**Crystals of two elements: minimum direct gap and effective hole mass**

Listed here are 13 crystals of two elements with their minimum direct gap and effective hole mass, all calculated at the LDA level using CP2K. All structures were relaxed with PBEsol before these calculations.

```
crystal  structure  minimum direct gap (eV)  hole mass (mₑ)
ZrO2        Pca2_1                     3.86             1.8
Al7Te10        R32                     1.36             2.5
Al2O3         R-3c                     6.00             1.3
AlN       wurtzite                     4.29             0.7
SiO2      P4_12_12                     6.81             1.7
Si9Ge           Cm                     0.90             0.2
Ga2O3         R-3c                     2.84             1.4
BN        wurtzite                     8.23             0.7
SnF2      P4_12_12                     3.68             1.8
SiO2      P4_32_12                     6.82             1.7
Si3N4       P6_3/m                     4.31             1.0
Si5Ge7          Cm                     0.62             0.1
Si3N4         P31c                     4.66             1.4
```

We see no obvious link between effective hole mass and minimum direct gap in this set. The effective hole mass ranges from 0.1 mₑ for Si5Ge7 to 2.5 mₑ for Al7Te10.